The table covers 12 crystals of space group Pm that contain oxygen. Each row gives the formation energy and minimum direct gap as calculated with r2SCAN in VASP.

```
crystal,formation energy (eV/atom),minimum direct gap (eV)
TaNbBi2O10,-1.82,0.929
WSnO5,-1.96,1.259
Nb2SbAsO10,-2.02,0.697
Mg2ZnCdO4,-2.15,1.628
Cs2Y2S3O,-2.30,2.395
Rb2Y2S3O,-2.32,2.675
HfSiGe2O8,-2.54,2.531
ZrHfGe2O8,-2.74,4.620
Zr3TiSe2O6,-2.98,1.400
Hf2SiSnO8,-3.04,3.517
Zr3TiS2O6,-3.07,2.058
NaLiSc2Hf4O12,-3.59,4.625
```

Of all entries, TaNbBi2O10 has the highest formation energy (−1.82 eV/atom), while the formation energy of NaLiSc2Hf4O12 is lowest (−3.59 eV/atom). There is a tendency for the formation energy to be lower where the minimum direct gap is larger. Compare Cs2Y2S3O with Zr3TiSe2O6: at 2.395 eV against 1.400 eV, the minimum direct gap of Cs2Y2S3O is larger, while its formation energy of −2.30 eV/atom is higher than the −2.98 eV/atom of Zr3TiSe2O6. Compare ZrHfGe2O8 and NaLiSc2Hf4O12: almost equal in minimum direct gap (4.620 eV vs. 4.625 eV), yet the formation energy differs clearly (−2.74 eV/atom vs. −3.59 eV/atom). Split the table into the 4 crystals that contain hafnium and the others: the mean formation energy is −2.98 eV/atom for the first group and −2.33 eV/atom for the second.